Calculated values of density, volume per atom and formation energy, crystals that contain nickel

The table lists the density, volume per atom and formation energy of 9 crystals that contain nickel, calculated with PET-OMat-S in UPET 0.3.1. The mean atomic mass is computed from the formula and is not an output of the calculations.

| crystal | structure | density (g/cm³) | mean atomic mass (u) | volume per atom (Å³) | formation energy (eV/atom) |
|---|---|---|---|---|---|
| Ni8Si5Ge3 | Pm | 6.8 | 51.74 | 12.7 | -0.3934 |
| FeNiSiGe | P2_1 | 7.5 | 53.81 | 11.9 | -0.3159 |
| Fe2NiPdB2 | Cm | 8.4 | 49.74 | 9.8 | -0.1399 |
| Ni3Sb | R-3m | 8.5 | 74.46 | 14.5 | 0.3844 |
| In2NiCu2Ag | P-6m2 | 8.9 | 87.22 | 16.2 | 0.1007 |
| Mn2CoNi12Pd | I4/mmm | 8.9 | 61.22 | 11.4 | -0.0411 |
| NiAuSn2 | P-3m1 | 10.2 | 123.27 | 20.2 | -0.2331 |
| HfNi2Sb | P6_3/mmc | 10.9 | 104.41 | 15.9 | -0.5415 |
| NiRhRu2 | Pmmm | 11.5 | 90.94 | 13.2 | 0.1220 |

Across the table, NiAuSn2 is at the top end of the volume per atom range with 20.2 Å³, and Fe2NiPdB2 is at the bottom end with 9.8 Å³. As a rule, the volume per atom rises as the mean atomic mass rises, although individual crystals deviate. Compare Mn2CoNi12Pd and Ni8Si5Ge3: the mean atomic mass is 61.22 u for Mn2CoNi12Pd and 51.74 u for Ni8Si5Ge3, so Mn2CoNi12Pd has the higher mean atomic mass. Its volume per atom is nevertheless smaller, at 11.4 Å³ against 12.7 Å³.